# Results for crystals of space group P4/mmm: density of states near the Fermi level, density and mean nearest-neighbour distance

For each of 7 crystals of space group P4/mmm, we calculated the density of states near the Fermi level, density and mean nearest-neighbour distance with r2SCAN, using VASP 6.6.1, and the results are collected in the table below.

```
crystal    DOS within 0.2 eV of the Fermi level (states/eV per atom)  density (g/cm³)  mean nearest-neighbour distance (Å)
ZnIn2GeO6                                                        0.1            7.068                                 2.00
SrYFe2O5                                                         0.2            5.532                                 2.10
SrCuO2                                                           0.2            5.745                                 2.12
Ba2NbBiO6                                                        0.1            7.058                                 2.25
ReMo3                                                            0.8           12.727                                 2.72
LaGa5Ir                                                          0.3            8.286                                 2.72
MgCd4Ag5                                                         0.2            9.050                                 2.89
```

The mean nearest-neighbour distance ranges from 2.00 Å for ZnIn2GeO6 up to 2.89 Å for MgCd4Ag5. If you sort the table by density, you will find that a higher density generally means a larger mean nearest-neighbour distance. Look at ZnIn2GeO6 and SrCuO2 to see that the rule is not strict: ZnIn2GeO6 has a higher density (7.068 g/cm³ against 5.745 g/cm³), but a smaller mean nearest-neighbour distance (2.00 Å against 2.12 Å).

Whether all of these crystals can be made is not something these calculations can answer. Some of them exist only on paper.